Calculated minimum direct gaps for crystals that contain oxygen

For 16 crystals that contain oxygen, minimum direct gaps were computed with HSE06, using Quantum ESPRESSO, and are collected below. For the structures, a prior PBEsol relaxation was used. The column for mean atomic mass is fixed by each formula and was not calculated.

```
crystal    structure  minimum direct gap (eV)  mean atomic mass (u)
Na2O          rutile                     2.33                    21
SiO2          P3_221                     7.90                    20
TiO2          P2_1/c                     3.79                    27
LaIO          P4/nmm                     4.78                    94
La2YAu3O6       C2/m                     3.67                    88
KYO2            R-3m                     5.85                    40
Ba2ScNbO6      Fm-3m                     4.23                    51
NaNbO3          Cmcm                     3.09                    33
LuScSi2O7         C2                     6.72                    35
Rb2O          rutile                     1.49                    62
KLaTi2O6      P4/mmm                     3.59                    37
MgTiO3           R-3                     5.33                    24
La4Ti3O12        R-3                     4.53                    47
TiO2        I4_1/amd                     4.02                    27
NbCuO3          C2/m                     2.34                    41
La2O3          P-3m1                     5.38                    65
```

For this set, minimum direct gap shows no obvious dependence on mean atomic mass. Of all entries, SiO2 comes out with the largest minimum direct gap (7.90 eV) and Rb2O with the smallest minimum direct gap (1.49 eV).